This table holds calculated values for 18 crystals of space group Cmmm. It gives their formation energy and mean nearest-neighbour distance. r2SCAN in the unnamed code was used.

| crystal | formation energy (eV/atom) | mean nearest-neighbour distance (Å) |
|---|---|---|
| Ba4SrZr5O15 | -3.588 | 2.26 |
| YNbO4 | -3.292 | 2.02 |
| Ba2SrZr2SnO9 | -3.220 | 2.23 |
| ZrSi3O8 | -2.894 | 1.81 |
| TiNbMn2O8 | -2.589 | 1.93 |
| TaVO5 | -2.524 | 1.83 |
| FeNiF4 | -2.303 | 1.99 |
| TaPO4 | -2.124 | 1.76 |
| TaSO | -1.878 | 2.18 |
| CaSnS2 | -1.445 | 2.87 |
| Ta5B6 | -0.845 | 2.09 |
| Ta2Se5 | -0.482 | 2.50 |
| VSi | -0.330 | 2.47 |
| Al3Cu5 | -0.210 | 2.52 |
| Zn2CdCo6Si3 | -0.188 | 2.38 |
| Nb3Pd | -0.180 | 2.77 |
| VMoGe4 | -0.088 | 2.65 |
| Ga2HgAs2 | 0.121 | 2.67 |

The largest value of the mean nearest-neighbour distance is 2.87 Å, for CaSnS2. The smallest is 1.76 Å, for TaPO4. The mean nearest-neighbour distance and the formation energy tend to rise together. A larger mean nearest-neighbour distance mostly goes with a higher formation energy. Compare Ba4SrZr5O15 and TaPO4. Ba4SrZr5O15 has a larger mean nearest-neighbour distance, 2.26 Å against 1.76 Å. Yet its formation energy is lower, -3.588 eV/atom against -2.124 eV/atom.